## Crystals that contain platinum: formation energy and Poisson's ratio

For 16 crystals that contain platinum, the table gives the formation energy and Poisson's ratio that the unnamed code yields at the PBEsol level.

| crystal | formation energy (eV/atom) | Poisson's ratio |
|---|---|---|
| AuPt (WC type) | 0.054 | 0.384 |
| AgPt7 (Fm-3m) | -0.004 | 0.360 |
| PtPbTeSe (P4/mmm) | -0.081 | 0.328 |
| CoNiPt4 (P4/nmm) | -0.084 | 0.323 |
| Pt2B (P4/mmm) | -0.106 | 0.360 |
| NiPtGe (Pmmn) | -0.305 | 0.378 |
| MnPt3 (Cu3Au type) | -0.313 | 0.317 |
| AlCu2Pt (I-4m2) | -0.486 | 0.359 |
| Th2Al5Pt (Amm2) | -0.576 | 0.351 |
| TiAl2Pt (Heusler) | -0.622 | 0.329 |
| PtSnO2 (R-3m) | -0.668 | 0.412 |
| Ti2PtMo (Heusler) | -0.669 | 0.303 |
| NiPt3Si4 (Pm) | -0.698 | 0.316 |
| PtIrSi2 (Pmc2_1) | -0.791 | 0.297 |
| Al4NiPtIrRu (Pmmm) | -0.835 | 0.310 |
| Ca2PtO4 (Pbam) | -2.084 | 0.300 |

PtSnO2 shows the highest Poisson's ratio in the table (0.412), while PtIrSi2 shows the lowest (0.297). Crystals with a higher formation energy mostly have a higher Poisson's ratio as well. One exception involves PtPbTeSe and PtSnO2. The formation energy of PtPbTeSe is higher (-0.081 eV/atom against -0.668 eV/atom), but its Poisson's ratio is lower (0.328 against 0.412). Another exception involves CoNiPt4 and AlCu2Pt. Although the formation energy of CoNiPt4 is higher (-0.084 eV/atom against -0.486 eV/atom), the Poisson's ratio of CoNiPt4 is lower than that of AlCu2Pt (0.323 against 0.359). PtSnO2 and Ti2PtMo have nearly the same formation energy (-0.668 eV/atom and -0.669 eV/atom) but clearly different values of the Poisson's ratio (0.412 and 0.303).